## Computed volume per atom and density for a set of crystals of space group P4/mmm that contain nitrogen

Using r2SCAN as implemented in GPAW, we computed the volume per atom and density of 12 crystals of space group P4/mmm that contain nitrogen, and the table shows them side by side.

\begin{tabular}{lrr}
\hline
crystal & volume per atom (Å³) & density (g/cm³) \\
\hline
RbWN2F & 13.6 & 7.7 \\
LaYN2 & 16.8 & 6.3 \\
Y3InPN3 & 16.5 & 5.7 \\
BaTaNO2 & 13.9 & 8.7 \\
TiVN2 & 9.1 & 5.8 \\
HfMoN2 & 10.9 & 11.5 \\
HfInN2 & 12.4 & 10.7 \\
HfNb2N3 & 11.0 & 10.2 \\
Ta2Nb2CN3 & 10.8 & 11.6 \\
Y3InP2N2 & 18.7 & 5.2 \\
Y3InP3N & 20.8 & 4.9 \\
Zr2CN & 12.5 & 6.9 \\
\hline
\end{tabular}

Across the table, densities run from 4.9 g/cm³ for Y3InP3N to 11.6 g/cm³ for Ta2Nb2CN3. Where the volume per atom is larger, the density is usually lower. One pair that goes against it is BaTaNO2 and TiVN2. Although BaTaNO2 has the larger volume per atom, 13.9 Å³ compared with 9.1 Å³, its density of 8.7 g/cm³ is higher than the 5.8 g/cm³ of TiVN2. The atoms of BaTaNO2 average 72.9 u, those of TiVN2 only 31.7 u. Since density equals mean atomic mass divided by volume per atom, this difference in mass is enough to make BaTaNO2 the denser crystal despite its larger volume per atom. Averaged over the 3 crystals that contain hafnium, the density comes to 10.8 g/cm³. For the others it is 7.0 g/cm³.